# Computed minimum direct gap and mean nearest-neighbour distance for a set of crystals that contain tin

We calculated the minimum direct gap and mean nearest-neighbour distance of 8 crystals that contain tin with r2SCAN, using VASP 6.6.1, and collect the results in the table below. The mean atomic mass is included for reference and is fixed by the formula, independent of the calculations.

```
crystal        structure  minimum direct gap (eV)  mean atomic mass (u)  mean nearest-neighbour distance (Å)
MgSnTeSe            P3m1                    0.553                 87.40                                2.731
Cs2CdSnBr2Cl4     I4/mmm                    2.672                 79.85                                2.917
SnPbO3               R-3                    3.700                 74.78                                2.112
SiSn                  Cm                    0.173                 73.40                                2.492
Ti2SnPb3O9          Pmm2                    2.525                 65.34                                2.038
ZnSn2O3             C2/m                    1.990                 58.47                                2.107
SrZr2SnO6           Cmmm                    2.696                 48.48                                2.197
CdMoSnO6            P312                    2.465                 47.01                                1.989
```

Among the crystals considered, Cs2CdSnBr2Cl4 has the largest mean nearest-neighbour distance (2.917 Å), whereas CdMoSnO6 has the smallest mean nearest-neighbour distance (1.989 Å). For the majority of entries, a crystal whose mean atomic mass is higher than that of another also has a larger mean nearest-neighbour distance. This trend is not without exceptions. Ti2SnPb3O9 has a higher mean atomic mass than SrZr2SnO6 (65.34 u against 48.48 u), yet its mean nearest-neighbour distance is smaller (2.038 Å against 2.197 Å).